Density and mean nearest-neighbour distance computed for a set of crystals of space group P6_3/mmc

Listed below are 9 crystals of space group P6_3/mmc with their density and mean nearest-neighbour distance, all calculated with MACE-MPA-0 using MACE.

```json
[
  {"crystal": "VIr3", "density (g/cm³)": 18.567, "mean nearest-neighbour distance (Å)": 2.69},
  {"crystal": "Ag", "density (g/cm³)": 9.938, "mean nearest-neighbour distance (Å)": 2.94},
  {"crystal": "Co", "density (g/cm³)": 8.988, "mean nearest-neighbour distance (Å)": 2.48},
  {"crystal": "RuGe", "density (g/cm³)": 7.733, "mean nearest-neighbour distance (Å)": 2.42},
  {"crystal": "CoNiSi", "density (g/cm³)": 7.454, "mean nearest-neighbour distance (Å)": 2.32},
  {"crystal": "Zr2InN", "density (g/cm³)": 7.365, "mean nearest-neighbour distance (Å)": 2.49},
  {"crystal": "PbSe", "density (g/cm³)": 6.414, "mean nearest-neighbour distance (Å)": 3.03},
  {"crystal": "GaGeN2", "density (g/cm³)": 5.704, "mean nearest-neighbour distance (Å)": 1.87},
  {"crystal": "CsTiBr3", "density (g/cm³)": 4.070, "mean nearest-neighbour distance (Å)": 2.94}
]
```

The highest density in the table belongs to VIr3, at 18.567 g/cm³, and the lowest to CsTiBr3, at 4.070 g/cm³. The table shows no clear relation between the mean nearest-neighbour distance and the density.